### Calculated formation energy, minimum optical phonon frequency, elastic constant C11 and volume per atom of crystals of space group R-3m

The table lists 13 crystals of space group R-3m together with their formation energy, minimum optical phonon frequency, elastic constant C11 and volume per atom. All values were calculated with PBE in the unnamed code.

```
crystal	formation energy (eV/atom)	min. optical phonon at Γ (cm⁻¹)	C11 (GPa)	volume per atom (Å³)
Na3LiI4	-1.3503	31.3	26	32.863
RbKCd2O3	-0.7765	-168.2	47	29.695
MgGa2Sb2	-0.1428	53.1	81	26.947
ZrSn3S8	-0.6209	-25.8	71	24.496
SiGe	0.0227	84.9	155	21.999
Al2AsP	-0.2786	130.2	153	17.436
Al4CuIr	-0.4543	88.4	164	16.718
Li2MgZnAg4	-0.2148	52.8	99	16.631
CoPtSi4	-0.4608	81.6	233	14.507
Sc4InN5	-1.4310	94.7	389	11.788
Ti2Nb3N5	-1.2729	112.6	478	10.316
Ti6NbN7	-1.6083	100.2	510	9.755
Si2B13	0.2562	-234.3	381	9.043
```

A tendency appears when we sort by the elastic constant C11. As the elastic constant C11 becomes higher, the volume per atom mostly becomes smaller. An exception to the trend: SiGe has a higher elastic constant C11 than Li2MgZnAg4 (155 GPa against 99 GPa), but a larger volume per atom (21.999 Å³ against 16.631 Å³). Look at the column for the elastic constant C11. Its largest entry, 510 GPa, is that of Ti6NbN7. Its smallest entry, 26 GPa, is that of Na3LiI4. Look at the signs of the phonon frequencies in the table. A negative value marks an imaginary frequency. Such a frequency tells us that this form of the structure is not stable.